## Calculated mean nearest-neighbour distance, bulk modulus and Poisson's ratio of crystals of 5 elements

In this round I calculated mean nearest-neighbour distance, bulk modulus and Poisson's ratio for 18 crystals of 5 elements using UPET with PET-OMat-S, and I list the values here. I list the mean atomic mass for reference. It comes from the chemical formula, not from the calculations.

```
crystal         structure  mean atomic mass (u)  mean nearest-neighbour distance (Å)  bulk modulus (GPa)  Poisson's ratio
Al2In2SbAs2P         Cmmm                    73                               2.7242                  65           0.3600
Ag2HgSnSe2S2           C2                    95                               2.5472                  45           0.3569
AlIn3B2Sb3P3         P31m                    71                               2.2789                  63           0.3522
Nb3Co3Si2GeSn          Pm                    70                               2.3960                 154           0.3436
MnCdCu4Sn2S8         Amm2                    57                               2.3573                  64           0.3339
InTlCu2Se2S2          P-4                    84                               2.4184                  53           0.3269
Zr2HfTaNb2N6         P3m1                    68                               2.2294                 266           0.3253
MgZnCd2Te3S            P1                    91                               2.5711                  40           0.3225
Lu2Fe3NiB4C2         C222                    54                               1.8522                 180           0.3217
Hf2Ta2NbCN4            Cm                    88                               2.1789                 268           0.3100
Ga2AgAsSeS         C222_1                    72                               2.4354                  55           0.3078
Ga4Ag2As2SeS3          C2                    68                               2.4257                  57           0.3073
In8Ge2Sb4SeS         Amm2                   104                               2.7298                  40           0.3009
ScAlGa2In2N6           Cm                    44                               2.0045                 145           0.2986
TiNbAl3NiRu4         Amm2                    68                               2.5789                 195           0.2923
AlGaIn2Sb3As           Cm                    96                               2.6396                  44           0.2728
Sc6Al3GaIn2N12        P-1                    34                               2.1694                 201           0.2613
CaScBiTe2Se2         P2/m                   101                               2.8546                  35           0.2402
```

The bulk modulus ranges from 35 GPa for CaScBiTe2Se2 to 268 GPa for Hf2Ta2NbCN4. On the whole, a lower bulk modulus is mostly found in the crystals whose mean atomic mass is higher. The trend fails for Hf2Ta2NbCN4 and MnCdCu4Sn2S8. Hf2Ta2NbCN4 leads in mean atomic mass, 88 u to 57 u, and yet its bulk modulus of 268 GPa is higher than the 64 GPa of MnCdCu4Sn2S8. I also found Zr2HfTaNb2N6 and ScAlGa2In2N6 to go against the trend. The mean atomic mass of Zr2HfTaNb2N6 is higher, at 68 u compared with 44 u for ScAlGa2In2N6, but its bulk modulus is higher, at 266 GPa against 145 GPa.